Calculated elastic constant C33, longitudinal speed of sound and volume per atom of crystals of space group P6/mmm

Using SevenNet at the SevenNet-l3i5 level, the elastic constant C33, longitudinal speed of sound and volume per atom were worked out for 17 crystals of space group P6/mmm, as the table shows.

```
crystal,C33 (GPa),longitudinal speed of sound (km/s),volume per atom (Å³)
TiCo6Si6,510.8,7.305,11.8
MnB2,169.7,7.241,7.5
TiAl6Co6,330.8,6.777,12.8
HfB2,464.9,6.473,10.0
ZrRu3B2,395.8,6.397,12.8
ZrRh3B2,262.6,5.939,12.9
LaCo3Si2,278.2,5.821,14.6
YCo3NiB,274.4,5.702,12.4
LaFe3Si2,152.5,5.362,14.7
ZrIr3B2,311.7,5.116,13.2
Ni3CuSn2,231.3,4.566,16.5
FeCoSn2,187.2,4.452,17.6
InNi3Sn2,197.7,4.339,17.6
Ni3Sn2Sb,164.6,4.219,17.9
Ni3AuSn2,209.5,4.146,17.2
FePdSn2,128.2,4.032,19.9
IrPb,135.1,3.222,22.1
```

The largest volume per atom belonged to IrPb (22.1 Å³), the smallest to MnB2 (7.5 Å³). Where the volume per atom was larger, the longitudinal speed of sound was usually lower.

Not every pair followed this tendency. ZrRh3B2 had the larger volume per atom (12.9 Å³ against 12.4 Å³ for YCo3NiB), yet its longitudinal speed of sound was higher: 5.939 km/s against 5.702 km/s. For the 6 crystals that contain boron, the average volume per atom was 11.5 Å³. The remaining crystals averaged 16.6 Å³.